Crystals of space group P4/mmm that contain sulfur, with density and mean nearest-neighbour distance

We calculated the density and mean nearest-neighbour distance of 16 crystals of space group P4/mmm that contain sulfur with PBE, using VASP 6.6.1. The table collects the results. Mean atomic mass comes straight from the formula, not from the calculations.

<table>
<tr><th>crystal</th><th>density (g/cm³)</th><th>mean nearest-neighbour distance (Å)</th><th>mean atomic mass (u)</th></tr>
<tr><td>Pb4Te2SeS</td><td>7.72</td><td>3.179</td><td>149.4</td></tr>
<tr><td>Pb4Se3S</td><td>7.81</td><td>3.051</td><td>137.2</td></tr>
<tr><td>ZnPb3Te2S2</td><td>7.15</td><td>3.033</td><td>125.8</td></tr>
<tr><td>GePb3S4</td><td>6.67</td><td>2.847</td><td>102.8</td></tr>
<tr><td>Sn4Se3S</td><td>5.74</td><td>2.968</td><td>93.0</td></tr>
<tr><td>Ba3ZnP2S</td><td>3.98</td><td>2.751</td><td>81.6</td></tr>
<tr><td>Zn4Te2SeS</td><td>6.13</td><td>2.678</td><td>78.5</td></tr>
<tr><td>SnPbSO2</td><td>7.36</td><td>2.340</td><td>78.0</td></tr>
<tr><td>NaBiS2</td><td>5.27</td><td>2.779</td><td>74.0</td></tr>
<tr><td>Ge4Se3S</td><td>5.25</td><td>2.770</td><td>69.9</td></tr>
<tr><td>MgZn3Pb2S6</td><td>5.26</td><td>2.532</td><td>68.9</td></tr>
<tr><td>ZrHfS4</td><td>5.44</td><td>2.696</td><td>66.3</td></tr>
<tr><td>LaYNi2S6</td><td>4.86</td><td>2.425</td><td>53.8</td></tr>
<tr><td>CaZr2SnS6</td><td>3.58</td><td>2.695</td><td>53.4</td></tr>
<tr><td>LaFeSO2</td><td>5.95</td><td>2.220</td><td>51.8</td></tr>
<tr><td>Ca2CdCuS4</td><td>3.80</td><td>2.755</td><td>48.0</td></tr>
</table>

- The mean nearest-neighbour distance ranges from 2.220 Å for LaFeSO2 up to 3.179 Å for Pb4Te2SeS.
- Crystals with a higher mean atomic mass mostly have a larger mean nearest-neighbour distance too.
- Ca2CdCuS4 and SnPbSO2 are one counterexample. The mean atomic mass of SnPbSO2 (78.0 u) is higher than that of Ca2CdCuS4 (48.0 u), but the mean nearest-neighbour distance of SnPbSO2 (2.340 Å) is smaller than that of Ca2CdCuS4 (2.755 Å).